I run MACE-MPA-0 calculations in MACE for 7 crystals of four elements, and the table shows the resulting minimum optical phonon frequency, formation energy, maximum zone-centre phonon frequency without LO shift and volume per atom.

```
crystal            min. optical phonon at Γ (cm⁻¹)  formation energy (eV/atom)  max. phonon at Γ, no LO shift (cm⁻¹)  volume per atom (Å³)
KErZnH6 (P3m1)                             -635.57                     -0.2033                                  1439                10.085
YAl2GaN4 (I4/mmm)                          -281.68                     -0.8001                                   717                10.873
K2MgPbO4 (F-43m)                           -167.22                     -1.4855                                   780                24.055
AuSn2BiO6 (Pmm2)                            -48.67                     -1.1959                                   675                14.563
AlAuSeO (P4/nmm)                             21.85                     -1.3202                                   494                16.897
KTi2AlO6 (Amm2)                              93.16                     -2.9053                                   857                16.775
NbCoIrRu (Pmmm)                             108.21                     -0.2923                                   200                14.123
```

Of all the crystals here, K2MgPbO4 comes out with the largest volume per atom (24.055 Å³), while KErZnH6 has the smallest (10.085 Å³). I see a tendency for the volume per atom to be smaller in crystals whose formation energy is higher. Compare K2MgPbO4 with KTi2AlO6. The formation energy is -1.4855 eV/atom for K2MgPbO4 and -2.9053 eV/atom for KTi2AlO6. The volume per atom is 24.055 Å³ and 16.775 Å³. So K2MgPbO4 has the higher formation energy and yet the larger volume per atom. I list imaginary phonon frequencies as negative numbers here. Any negative entry therefore means that the structure is not stable in this form.